The table lists the surface energy and mean nearest-neighbour distance of 7 films with (110) faces. I calculated all values with PBEsol in VASP.

```
crystal       crystal structure   film  surface energy (J/m²)  mean nearest-neighbour distance (Å)
ZrTiSi4(110)               C2/m  3.5 Å                    2.1                                 2.43
MgIn(110)                P4/mmm  9.1 Å                    0.7                                 3.15
GdN(110)              rock salt  5.2 Å                    2.4                                 2.37
Co(110)                     fcc  7.3 Å                    2.9                                 2.35
PbBi(110)                P4/mmm  9.8 Å                    0.4                                 3.33
YPtSb(110)         half-Heusler  6.9 Å                    1.3                                 2.75
GaAs(110)           zinc blende  8.0 Å                    0.7                                 2.44
```

Of the crystals in the table, Co(110) has the highest surface energy, at 2.9 J/m², and PbBi(110) has the lowest surface energy, at 0.4 J/m². Crystals with a higher surface energy mostly have a smaller mean nearest-neighbour distance. The tendency does not hold for YPtSb(110) and GaAs(110). With 1.3 J/m² against 0.7 J/m², YPtSb(110) has the higher surface energy, but its mean nearest-neighbour distance, 2.75 Å, is larger than that of GaAs(110), 2.44 Å.